### A table of crystals that contain niobium and their elastic constant C12, elastic constant C13 and formation energy

Below are calculated elastic constant C12, elastic constant C13 and formation energy for 17 crystals that contain niobium. The calculations used MACE-MPA-0 and ran in MACE. These are calculated results. They do not show whether all of the crystals can be made, and some of them exist only on paper.

| crystal | structure | C12 (GPa) | C13 (GPa) | formation energy (eV/atom) |
|---|---|---|---|---|
| K2NbBiO6 | R3 | 70 | 21.5 | -1.9392 |
| LiNbS3 | R-3c | 63 | 46.0 | -0.8317 |
| CaNbAsO6 | P312 | 111 | 50.4 | -2.3761 |
| CaNbSO2 | P4/mmm | 101 | 57.8 | -2.2650 |
| NbAl5 | R-3c | 85 | 75.6 | -0.2733 |
| Na2NbBiO6 | R-3 | 74 | 77.4 | -1.8957 |
| BaSrTiNbO6 | P4/nmm | 116 | 97.0 | -3.0911 |
| NbGaP | P-62m | 192 | 98.7 | -0.4327 |
| Nb3W2Si3 | P6_3/mcm | 187 | 120.6 | -0.4339 |
| HfNbSiGeO8 | I-4m2 | 83 | 141.5 | -2.7442 |
| NbVC | P4/nmm | 224 | 148.0 | -0.4356 |
| Ti5NbC3N3 | P3m1 | 174 | 159.0 | -1.2716 |
| NbPt2 | I4/mmm | 269 | 167.2 | -0.6750 |
| Nb3Co3SiGe2 | P-6 | 142 | 178.5 | -0.4823 |
| NbRuMo | P3m1 | 280 | 184.8 | 0.0132 |
| Nb5C6 | P6_3/mcm | 185 | 185.6 | -0.1433 |
| TaNbMo | P3m1 | 195 | 209.5 | -0.0781 |

The elastic constant C12 ranges from 63 GPa for LiNbS3 up to 280 GPa for NbRuMo. In most cases, the crystal with the higher elastic constant C13 also has the higher elastic constant C12.

Not every crystal fits. Nb3Co3SiGe2 has a higher elastic constant C13 than NbGaP, 178.5 GPa against 98.7 GPa. Yet its elastic constant C12 is lower, 142 GPa against 192 GPa. The same happens with Nb5C6 and NbVC. Of the two, Nb5C6 has the higher elastic constant C13 (185.6 GPa against 148.0 GPa). Its elastic constant C12, though, is lower: 185 GPa against 224 GPa.